Work function and density of states near the Fermi level for a set of films that contain ruthenium

For 10 films that contain ruthenium, the work function and density of states near the Fermi level given below were obtained from PBEsol calculations carried out in GPAW with local orbitals.

```
crystal            crystal structure                     film  work function (eV)  DOS within 0.2 eV of the Fermi level (states/eV per atom)
RuRe(11-20)                     R-3m                    9.5 Å               4.464                                                      1.007
TiRuO4(100)                     Cmmm                    9.7 Å               5.944                                                      0.565
BaRu2P2(101)                  I4/mmm                   11.4 Å               4.329                                                      0.536
CoRu(111)                          –   8 Å, Ru at the surface               5.424                                                      1.527
Ir3Ru3Se2O10(010)                  –  10 Å, Se at the surface               5.117                                                      0.669
RuWP2(010)                    Pmn2_1                   17.4 Å               4.859                                                      0.605
Fe5Ru2(110)                        –  14 Å, Ru at the surface               5.393                                                      1.102
IrRuO4(010)                        –   10 Å, O at the surface               5.929                                                      0.556
Ir3Ru3S2O10(010)                   –   10 Å, S at the surface               5.345                                                      0.568
CoRuSi2(001)                    P2_1                    9.1 Å               4.607                                                      0.473
```

TiRuO4(100) and BaRu2P2(101) mark the two ends of the work function range, at 5.944 eV and 4.329 eV respectively. Neither a rising nor a falling trend of the work function with the density of states near the Fermi level can be identified in these data. For the crystals that contain oxygen, 4 in number, the work function averages 5.584 eV. The others average 4.846 eV.